Using LAMMPS 22 Jul 2025 with EAM, we computed the maximum zone-centre phonon frequency without LO shift, Young's modulus and minimum optical phonon frequency of 9 crystals of space group C2/m that contain copper. The table summarizes the results. No calculation is needed for the mean atomic mass, which the formula fixes.

| crystal | max. phonon at Γ, no LO shift (cm⁻¹) | Young's modulus (GPa) | min. optical phonon at Γ (cm⁻¹) | mean atomic mass (u) |
|---|---|---|---|---|
| CoCuAu2 | 208 | 111.3 | 86.29 | 129 |
| Cu3Au2 | 227 | 133.1 | 77.93 | 117 |
| NiCu6 | 255 | 142.7 | 104.13 | 63 |
| NiCu7 | 263 | 142.4 | 106.32 | 63 |
| Cu5Pt | 280 | 142.1 | 74.40 | 85 |
| CoCu3 | 290 | 144.9 | 112.68 | 62 |
| Co3NiCu2 | 308 | 176.1 | 127.86 | 60 |
| CoNiCu | 308 | 183.2 | 108.53 | 60 |
| Al5Cu | 311 | 96.2 | 119.54 | 33 |

Crystals with a higher minimum optical phonon frequency tend to have a lower mean atomic mass. Despite a minimum optical phonon frequency of 86.29 cm⁻¹, higher than the 74.40 cm⁻¹ of Cu5Pt, CoCuAu2 has a mean atomic mass of 129 u, which is higher than the 85 u of Cu5Pt. Taken as a group, the 4 crystals that contain nickel have a mean minimum optical phonon frequency of 111.71 cm⁻¹, while the others have one of 94.17 cm⁻¹.